Calculated mean nearest-neighbour distance and formation energy of crystals that contain germanium

The table lists the calculated mean nearest-neighbour distance and formation energy of 12 crystals that contain germanium, obtained at the PBEsol level with VASP 6.6.1. The column of mean atomic masses derived from the formulas, not from the calculations.

\begin{tabular}{lrrrr}
\hline
crystal & structure & mean nearest-neighbour distance (Å) & mean atomic mass (u) & formation energy (eV/atom) \\
\hline
SiGeN2O & Cc & 1.6987 & 28.95 & -1.220 \\
Si6Ge5Sn & P31m & 2.4112 & 54.20 & 0.058 \\
PdGeO2 & P4/mmm & 2.1296 & 52.76 & -0.444 \\
Si2GeSnS8 & Imm2 & 2.2764 & 42.00 & -0.244 \\
TaWGe & P3m1 & 2.6473 & 145.81 & 0.265 \\
Zn2Cu4GeSnSe8 & C2 & 2.4040 & 75.50 & -0.351 \\
Si3Ge4Pb & R3m & 2.4321 & 72.75 & 0.151 \\
Cd2Ge2TeS3 & Pmmm & 2.7168 & 74.23 & -0.282 \\
Si2GeO6 & C2 & 1.6389 & 24.98 & -2.479 \\
Si10GeSn5 & P2 & 2.4538 & 59.19 & 0.121 \\
Sc2AlAuGe2 & Pmm2 & 2.6466 & 76.52 & -0.612 \\
Ge4TeSeS2 & Pm & 2.5450 & 70.15 & -0.199 \\
\hline
\end{tabular}

Broadly, the crystals with the larger mean nearest-neighbour distances were also those with the higher mean atomic masses. One exception was Si10GeSn5 compared with Zn2Cu4GeSnSe8. Its mean nearest-neighbour distance was larger, at 2.4538 Å versus 2.4040 Å, but its mean atomic mass, at 59.19 u, was lower than the 75.50 u of Zn2Cu4GeSnSe8. The mean nearest-neighbour distance hardly separated TaWGe from Sc2AlAuGe2 (2.6473 Å against 2.6466 Å). The mean atomic mass did, at 145.81 u against 76.52 u.